# Surface energy, minimum direct gap and electron affinity of films with (11-20) faces

We calculated the surface energy, minimum direct gap and electron affinity of 9 films with (11-20) faces with LDA, using Quantum ESPRESSO 7.5. The results are shown in the table below.

| crystal | crystal structure | film | surface energy (J/m²) | minimum direct gap (eV) | electron affinity (eV) |
|---|---|---|---|---|---|
| GaInAsN(11-20) | R3m | 7.1 Å | 0.081 | 0.488 | 4.5 |
| AlInSbAs(11-20) | P3m1 | 6.4 Å | 0.529 | 0.812 | 4.8 |
| Sc2InN3(11-20) | P3m1 | 5.2 Å | 1.788 | 1.011 | 3.4 |
| InAlN2(11-20) | P3m1 | 9.8 Å | 1.648 | 1.056 | 4.5 |
| Ga3SbAsP(11-20) | P3m1 | 8.0 Å | 0.679 | 1.182 | 4.3 |
| Cd3Te2Se(11-20) | P3m1 | 8.9 Å | 0.334 | 1.276 | 4.2 |
| AlGaSbAs(11-20) | R3m | 4.1 Å | 0.612 | 1.500 | 3.9 |
| GaAlN2(11-20) | P3m1 | 4.7 Å | 2.408 | 1.621 | 4.1 |
| La2AlGaO6(11-20) | R-3 | 8.1 Å | 1.429 | 3.322 | 3.3 |

Comparing any two crystals in the table, the one with the larger electron affinity will usually have the smaller minimum direct gap. This is a general pattern rather than a rule without exceptions. One exception is given by Cd3Te2Se(11-20) and Sc2InN3(11-20), with values of electron affinity of 4.2 eV and 3.4 eV and values of minimum direct gap of 1.276 eV and 1.011 eV. Here the crystal with the larger electron affinity, Cd3Te2Se(11-20), has the larger minimum direct gap. Among these crystals, the electron affinity is largest for AlInSbAs(11-20), where it reaches 4.8 eV. It is smallest for La2AlGaO6(11-20), at 3.3 eV. We can split the table into two groups. The 4 crystals that contain arsenic have an average electron affinity of 4.4 eV, and the other crystals average 3.9 eV.